**Maximum gap near the Fermi level, distance to the site's neighbours and change in volume per atom of point defects in crystals that contain zinc**

For 9 point defects in crystals that contain zinc we have calculated the maximum gap near the Fermi level, distance to the site's neighbours and change in volume per atom with PBEsol, using VASP, and the results are collected in the following table.

```json
[
  {"crystal": "MgZn2O3", "crystal structure": "Imm2", "defect": "25% Al, +1% biaxial strain in the (100) plane", "max. gap near the Fermi level (eV)": 1.5, "mean distance to neighbours (Å)": 1.81, "change in volume (%)": -0.09},
  {"crystal": "ZnO", "crystal structure": "Imm2", "defect": "6.25% N, −4.5% biaxial strain in the (110) plane", "max. gap near the Fermi level (eV)": 0.5, "mean distance to neighbours (Å)": 1.90, "change in volume (%)": -0.11},
  {"crystal": "ZnSnO3", "crystal structure": "R-3", "defect": "12.5% In", "max. gap near the Fermi level (eV)": 1.2, "mean distance to neighbours (Å)": 2.19, "change in volume (%)": 2.36},
  {"crystal": "MgZnO2", "crystal structure": "Pm", "defect": "F-doped, cell of 24 atoms", "max. gap near the Fermi level (eV)": 1.8, "mean distance to neighbours (Å)": 2.25, "change in volume (%)": 3.51},
  {"crystal": "Zn2SeS", "crystal structure": "I-42m", "defect": "12.5% P", "max. gap near the Fermi level (eV)": 1.4, "mean distance to neighbours (Å)": 2.31, "change in volume (%)": 0.03},
  {"crystal": "BaZnAsF", "crystal structure": "P4/nmm", "defect": "25% O", "max. gap near the Fermi level (eV)": 0.5, "mean distance to neighbours (Å)": 2.46, "change in volume (%)": 2.23},
  {"crystal": "HfZnCu2Se4", "crystal structure": "I-4", "defect": "Ga-doped, cell of 32 atoms", "max. gap near the Fermi level (eV)": 0.7, "mean distance to neighbours (Å)": 2.52, "change in volume (%)": 0.61},
  {"crystal": "ZnS", "crystal structure": "zinc blende", "defect": "6.25% Br", "max. gap near the Fermi level (eV)": 1.9, "mean distance to neighbours (Å)": 2.64, "change in volume (%)": 3.20},
  {"crystal": "Zn3Cd2Te5", "crystal structure": "I-4m2", "defect": "20% I", "max. gap near the Fermi level (eV)": 0.4, "mean distance to neighbours (Å)": 2.98, "change in volume (%)": 5.95}
]
```

The distance to the site's neighbours is largest for Zn3Cd2Te5 with 20% I, where it reaches 2.98 Å, and smallest for MgZn2O3 with 25% Al, where it comes to 1.81 Å. On the whole, crystals with a larger change in volume per atom also tend to have a larger distance to the site's neighbours, although the trend is not without exceptions. F-doped MgZnO2 is one case that doesn't fit. Its change in volume per atom of 3.51 % is larger than the 0.61 % of Ga-doped HfZnCu2Se4. Its distance to the site's neighbours of 2.25 Å is smaller than the 2.52 Å of Ga-doped HfZnCu2Se4. Averaging over the 4 crystals that contain oxygen, we obtain a distance to the site's neighbours of 2.04 Å, whereas the rest of the table gives 2.58 Å.